### Crystals of space group P2/m that contain boron: maximum zone-centre phonon frequency without LO shift, lattice parameter b and lattice parameter a

This entry collects calculated values of the maximum zone-centre phonon frequency without LO shift, lattice parameter b and lattice parameter a for 8 crystals of space group P2/m that contain boron. All calculations were carried out in UPET at the PET-OMat-S level.

```
crystal    max. phonon at Γ, no LO shift (cm⁻¹)  b (Å)   a (Å)
ScGaInBN4                                  1601  3.461  5.5276
Sc2InBN4                                   1536  3.409  5.4550
TiTa2VB4                                    660  3.200  5.4726
Y3Sc2BN6                                    642  3.174  5.8862
MnFeB8                                      901  2.925  4.6115
MnWB8                                       940  2.921  4.8499
CrCoB8                                      878  2.909  4.6790
MnCrB8                                      928  2.843  4.7025
```

At the upper end of the lattice parameter b values stands ScGaInBN4, with 3.461 Å. At the lower end stands MnCrB8, with 2.843 Å. Crystals with a larger lattice parameter b tend, on the whole, to have a larger lattice parameter a as well. Sc2InBN4 and Y3Sc2BN6 illustrate that the relation is not strict: Sc2InBN4 has the larger lattice parameter b of the two (3.409 Å against 3.174 Å), yet the smaller lattice parameter a (5.4550 Å against 5.8862 Å). A further exception is MnFeB8, whose lattice parameter b is larger than that of MnCrB8 (2.925 Å against 2.843 Å), yet whose lattice parameter a, at 4.6115 Å, is smaller than the 4.7025 Å found for MnCrB8. The 3 crystals that contain scandium have a mean lattice parameter b of 3.348 Å, against 2.960 Å for the remaining entries.